Listed below are 9 crystals that contain oxygen. For each, the effective hole mass and minimum direct gap were obtained by calculation with PBE in GPAW 26.7.0. Structural relaxation preceded the calculations and was carried out with r2SCAN.

```
crystal,hole mass (mₑ),minimum direct gap (eV)
HfTiPb2O6 (Fm-3m),0.45,2.5
ZrHfTiPb3O9 (P3m1),0.71,2.8
NaBrO3 (R3m),1.02,3.5
LiBrO3 (R3m),1.09,3.8
Nb2Pb3O8 (C2),1.20,3.5
Ba3SrHf2O8 (Amm2),1.70,3.7
ZrSiO4 (P4/nbm),1.89,3.4
ZnGeO3 (R3c),2.44,1.8
HfZnO3 (R3c),2.67,3.6
```

The largest effective hole mass in the table belongs to HfZnO3, with 2.67 mₑ, and the smallest to HfTiPb2O6, with 0.45 mₑ. No systematic dependence of the minimum direct gap on the effective hole mass can be discerned among the crystals listed.